## Computed density, elastic constant C12 and transverse speed of sound for a set of crystals of space group P-43m

The table lists the density, elastic constant C12 and transverse speed of sound of 12 crystals of space group P-43m, calculated with MACE-MPA-0+D3(BJ) in MACE.

```json
[
  {"crystal": "Hf3SnO8", "density (g/cm³)": 9.76, "C12 (GPa)": 149.36, "transverse speed of sound (km/s)": 2.2},
  {"crystal": "Hf3SiO8", "density (g/cm³)": 9.18, "C12 (GPa)": 163.10, "transverse speed of sound (km/s)": 3.2},
  {"crystal": "NbAu3Se4", "density (g/cm³)": 8.00, "C12 (GPa)": 17.02, "transverse speed of sound (km/s)": 1.2},
  {"crystal": "In4PN3", "density (g/cm³)": 6.28, "C12 (GPa)": 100.03, "transverse speed of sound (km/s)": 2.4},
  {"crystal": "GaIn3Sb4", "density (g/cm³)": 5.64, "C12 (GPa)": 40.26, "transverse speed of sound (km/s)": 1.8},
  {"crystal": "In4Sb3P", "density (g/cm³)": 5.50, "C12 (GPa)": 41.89, "transverse speed of sound (km/s)": 1.8},
  {"crystal": "In4As3P", "density (g/cm³)": 5.31, "C12 (GPa)": 53.68, "transverse speed of sound (km/s)": 2.0},
  {"crystal": "NbAg3Se4", "density (g/cm³)": 5.28, "C12 (GPa)": 14.80, "transverse speed of sound (km/s)": 1.4},
  {"crystal": "Al4Sb3As", "density (g/cm³)": 4.19, "C12 (GPa)": 52.20, "transverse speed of sound (km/s)": 2.6},
  {"crystal": "NaSrIn3P4", "density (g/cm³)": 3.90, "C12 (GPa)": 44.39, "transverse speed of sound (km/s)": 1.7},
  {"crystal": "NaCaIn3P4", "density (g/cm³)": 3.75, "C12 (GPa)": 43.90, "transverse speed of sound (km/s)": 2.0},
  {"crystal": "Al4AsN3", "density (g/cm³)": 3.70, "C12 (GPa)": 135.50, "transverse speed of sound (km/s)": 3.7}
]
```

The table shows a broad positive relation between elastic constant C12 and transverse speed of sound: a higher elastic constant C12 usually accompanies a higher transverse speed of sound. A deviation: Hf3SnO8 has elastic constant C12 149.36 GPa and transverse speed of sound 2.2 km/s, while Al4Sb3As has elastic constant C12 52.20 GPa and transverse speed of sound 2.6 km/s. Although the elastic constant C12 of Hf3SnO8 is higher, its transverse speed of sound is lower. No crystal in the table exceeds Al4AsN3 in transverse speed of sound (3.7 km/s), and none falls below NbAu3Se4 (1.2 km/s).